The table below lists the surface energy, electron affinity, ionisation energy and band gap of 9 films that contain tellurium. I calculated all values with PBEsol in SIESTA 5.4.2.

<table>
<tr><th>crystal</th><th>crystal structure</th><th>film</th><th>surface energy (J/m²)</th><th>electron affinity (eV)</th><th>ionisation energy (eV)</th><th>band gap (eV)</th></tr>
<tr><td>Zn3Te2Se(100)</td><td>Imm2</td><td>4.2 Å</td><td>0.364</td><td>2.600</td><td>5.50</td><td>2.90</td></tr>
<tr><td>LiInTe2(11-20)</td><td>P3m1</td><td>4.5 Å</td><td>0.254</td><td>3.520</td><td>5.72</td><td>2.20</td></tr>
<tr><td>Sn2TeS(010)</td><td>Cm</td><td>8.5 Å</td><td>0.358</td><td>3.841</td><td>4.53</td><td>0.69</td></tr>
<tr><td>GeTe(001)</td><td>rock salt</td><td>4.3 Å</td><td>0.301</td><td>3.856</td><td>4.38</td><td>0.52</td></tr>
<tr><td>Ge2SnTe3(010)</td><td>Cm</td><td>8.5 Å</td><td>0.344</td><td>3.933</td><td>4.49</td><td>0.56</td></tr>
<tr><td>CdTe(10-10)</td><td>P3_121</td><td>17.0 Å</td><td>0.531</td><td>3.957</td><td>4.57</td><td>0.61</td></tr>
<tr><td>Ge2TeS(010)</td><td>Cm</td><td>4.0 Å</td><td>0.286</td><td>3.962</td><td>4.81</td><td>0.85</td></tr>
<tr><td>PdTeSe(11-20)</td><td>P3m1</td><td>3.9 Å</td><td>0.692</td><td>4.084</td><td>4.24</td><td>0.16</td></tr>
<tr><td>TeSe5(100)</td><td>C2</td><td>10.5 Å</td><td>0.484</td><td>4.930</td><td>5.69</td><td>0.76</td></tr>
</table>

No crystal in the table has an ionisation energy above that of LiInTe2(11-20) (5.72 eV) or below that of PdTeSe(11-20) (4.24 eV). As a rule, where the ionisation energy is higher, the band gap is larger too. Not every pair fits. The band gap of LiInTe2(11-20) is smaller than that of Zn3Te2Se(100) (2.20 eV against 2.90 eV), although the ionisation energy of LiInTe2(11-20) is higher (5.72 eV against 5.50 eV). I find LiInTe2(11-20) and TeSe5(100) nearly matched in ionisation energy (5.72 eV, 5.69 eV), while their band gap values (2.20 eV, 0.76 eV) are clearly different.